Table of gap between filled and empty levels and maximum atomic spin moment for point defects in crystals that contain oxygen

Listed below are 11 point defects in crystals that contain oxygen with their gap between filled and empty levels and maximum atomic spin moment, calculated in the unnamed plane-wave code at the rVV10 level.

| crystal | crystal structure | defect | gap between filled and empty levels (eV) | max. spin moment of an atom (μB) |
|---|---|---|---|---|
| CrO3 | Ama2 | N-doped, cell of 32 atoms | 0.58 | 0.463 |
| NiIClO8 | R3 | N-doped, cell of 33 atoms | 0.47 | 1.501 |
| HgO | Pnma | P-doped, cell of 32 atoms | 0.30 | 0.271 |
| CuSiO3 | Pmma | 12.5% Sn | 0.30 | 0.661 |
| WMo3O12 | Pm | 4.17% N | 0.28 | 0.520 |
| CoH2O2 | C2/m | H vacancy, cell of 29 atoms | 0.28 | 2.503 |
| WMoO6 | Pm | Ta-doped, cell of 32 atoms | 0.15 | 0.499 |
| AgNO2 | Imm2 | C-doped, cell of 32 atoms | 0.05 | 0.083 |
| MoO3 | Pnma | 25% Mn | 0.00 | 0.730 |
| MgH2O2 | P-3m1 | Mg vacancy, cell of 44 atoms | 0.00 | 0.081 |
| GeSnO4 | P-3m1 | Sn vacancy, cell of 23 atoms | 0.00 | 0.545 |

The maximum atomic spin moment is largest for the H vacancy in CoH2O2, at 2.503 μB, and smallest for the Mg vacancy in MgH2O2, at 0.081 μB. No consistent trend connects the gap between filled and empty levels with the maximum atomic spin moment here.